This table holds elastic constant C33, formation energy and band gap of 11 crystals that contain tantalum, each computed with PBE using Quantum ESPRESSO.

| crystal | structure | C33 (GPa) | formation energy (eV/atom) | band gap (eV) |
|---|---|---|---|---|
| ScTaO4 | I-4m2 | 185 | −3.1858 | 2.807 |
| LuTaO4 | I-4m2 | 194 | −3.2577 | 2.733 |
| TiTaAl5Co | P4/mmm | 226 | −0.2332 | 0.000 |
| NaLiTa2O4 | P-3m1 | 250 | −2.2691 | 1.629 |
| Li2TaSbO6 | R-3 | 276 | −2.1486 | 2.938 |
| TaNbAl2Fe4 | R-3m | 382 | −0.3957 | 0.235 |
| Na2TaNbO6 | P4/mmm | 424 | −2.5478 | 1.686 |
| TaSi2 | P6_422 | 460 | −0.4751 | 0.000 |
| TaRuC2 | P4/mmm | 606 | 0.1305 | 0.000 |
| TiTaCN | P4/mmm | 658 | −1.0807 | 0.000 |
| TaN | WC type | 810 | −1.1549 | 0.000 |

The elastic constant C33 spans 185 GPa (ScTaO4) to 810 GPa (TaN). Crystals with a larger band gap mostly have a lower elastic constant C33. Not every pair follows this. For Na2TaNbO6 the band gap is 1.686 eV, for TiTaAl5Co it is 0.000 eV, yet the elastic constant C33 of Na2TaNbO6, at 424 GPa, is higher than the 226 GPa of TiTaAl5Co.